### Density, band gap and volume per atom for a set of crystals that contain oxygen

For 15 crystals that contain oxygen, density, band gap and volume per atom were computed with VASP at the optB86b-vdW level and are collected below.

| crystal | structure | density (g/cm³) | band gap (eV) | volume per atom (Å³) |
|---|---|---|---|---|
| SiO2 | rutile | 4.19 | 5.31 | 7.94 |
| BAsO4 | I-4 | 3.62 | 4.27 | 11.45 |
| SrZrO3 | cubic perovskite | 5.27 | 3.36 | 14.30 |
| Li2MgZrO4 | I-4m2 | 4.04 | 3.13 | 9.93 |
| Al3Ga3WO12 | R3 | 6.02 | 3.01 | 9.68 |
| Ba2TiSnO6 | Fm-3m | 6.62 | 2.85 | 13.48 |
| SnO2 | Pbcn | 6.88 | 1.14 | 12.13 |
| BaSnO3 | cubic perovskite | 7.08 | 0.70 | 14.26 |
| WO3 | ReO3 type | 6.89 | 0.49 | 13.97 |
| CdHg3O4 | Pm | 10.33 | 0.43 | 15.64 |
| TiBiO3 | R-3c | 8.37 | 0.00 | 12.10 |
| TiCdTeO2 | P4/mmm | 6.04 | 0.00 | 17.58 |
| SnPb3O | Pm-3m | 9.88 | 0.00 | 25.41 |
| ZrNbO4 | R-3m | 6.45 | 0.00 | 10.65 |
| TcO2 | P2_1/c | 6.77 | 0.00 | 10.61 |

In general, band gap falls as density rises in this set. For BaSnO3 and TiCdTeO2, the trend is reversed: 7.08 g/cm³ against 6.04 g/cm³ in density, but 0.70 eV against 0.00 eV in band gap, so the band gap of BaSnO3 is larger. Densities range from 3.62 g/cm³ for BAsO4 to 10.33 g/cm³ for CdHg3O4. Nearly the same density (6.02 g/cm³, 6.04 g/cm³) does not imply similar band gap, as Al3Ga3WO12 (3.01 eV) and TiCdTeO2 (0.00 eV) show. These results do not establish that every crystal listed can be made, and some are known only from calculations.